For 15 crystals of space group P321 that contain oxygen, the maximum atomic spin moments given below were obtained from r2SCAN calculations carried out in VASP 6.6.1. Prior to these calculations, all structures were relaxed with PBE+U. Of the quantities in the table, the mean atomic mass alone is fixed by the formula and is not a calculated result.

```
crystal       max. spin moment of an atom (μB)  mean atomic mass (u)
La3Cr5SnO14                                2.9                    44
La3HfMn5O14                                4.1                    48
TlFeSe2O8                                  4.2                    46
Fe2Si4Pb3O14                               4.0                    47
V2Ge4Pb3O14                                1.8                    54
ScCrWO6                                    2.9                    42
Ba3MnGe5O14                                4.5                    46
Lu3VAl5O14                                 1.0                    41
La3TiFe5O14                                4.0                    42
Sr3CoGe5O14                                2.7                    40
Co2NiBi6O18                                1.6                    64
NbCrSbO6                                   3.6                    40
La3ZrMn5O14                                4.1                    44
Fe2Pd3Ge4O14                               3.9                    41
Sr3MnSi5O14                                4.5                    30
```

No clear relation between maximum atomic spin moment and mean atomic mass is apparent in this table. Among the entries, 4 crystals contain manganese. Their mean maximum atomic spin moment is 4.3 μB, against 3.0 μB for the rest of the table.